We calculated the maximum atomic spin moment and magnetocrystalline anisotropy per volume of 18 crystals that contain germanium with PBEsol in VASP. The table collects the results. Calculations of this kind do not establish that each of these crystals can be prepared, and some are purely hypothetical.

```
crystal,structure,max. spin moment of an atom (μB),"magnetic anisotropy per volume, positive for an easy axis (MJ/m³)"
Mn3CdGe2,P6/mmm,2.341,-0.2
Mn2AlCo4Ge,P4/nmm,2.852,0.0
FeGe,P6/mmm,1.348,0.5
Fe6Ge2B,P-62m,2.252,0.1
MnCoGe,P6_3/mmc,2.494,-0.3
Fe6SiGe2,P-62m,2.256,-0.3
MnCoRhGe,F-43m,3.324,0.0
CaCoNiGe2,I-4m2,0.552,0.0
MnNiGe,P6_3/mmc,2.586,0.2
CrCoGe,P6_3/mmc,1.628,-0.1
Mn3ZnGe2,P6/mmm,1.661,-1.8
Fe3Ge,P6_3/mmc,2.100,-0.1
MnCrGe,P6_3/mmc,1.190,0.2
CrNiGe,P6_3/mmc,1.709,0.1
Mn3Ge2Pb,P6/mmm,2.019,-0.9
Mn3Ge2Sn,P6/mmm,1.990,0.7
Mn3Ge,Cu3Au type,1.672,0.0
LaMnGe,P4/nmm,1.990,1.7
```

No clear relation between magnetocrystalline anisotropy per volume and maximum atomic spin moment appears in these data.